Density, effective hole mass and volume per atom: calculated values for crystals of three elements

For 7 crystals of three elements, the density, effective hole mass and volume per atom were calculated with PBE in Quantum ESPRESSO 7.5. The results are listed in the table below.

| crystal | structure | density (g/cm³) | hole mass (mₑ) | volume per atom (Å³) |
|---|---|---|---|---|
| MgSiAs2 | Pna2_1 | 3.5 | 0.27 | 24.117 |
| GaInP2 | Cm | 4.4 | 0.18 | 23.467 |
| HfPtSn | half-Heusler | 12.6 | 0.39 | 21.706 |
| Y2InN3 | P-3m1 | 6.5 | 0.46 | 14.160 |
| Sr2TiO4 | I4/mmm | 4.9 | 1.52 | 13.841 |
| LuTaO4 | Pc | 9.6 | 2.57 | 12.158 |
| Ga3AlN4 | Pm | 5.3 | 0.56 | 11.484 |

- Sorted by effective hole mass, the crystals fall roughly into the reverse order by volume per atom. A larger effective hole mass usually comes with a smaller volume per atom.
- Compare MgSiAs2 (effective hole mass 0.27 mₑ, volume per atom 24.117 Å³) with GaInP2 (effective hole mass 0.18 mₑ, volume per atom 23.467 Å³). The effective hole mass is larger for MgSiAs2, but the volume per atom is larger, contrary to the tendency.
- The volume per atom is largest for MgSiAs2 (24.117 Å³) and smallest for Ga3AlN4 (11.484 Å³).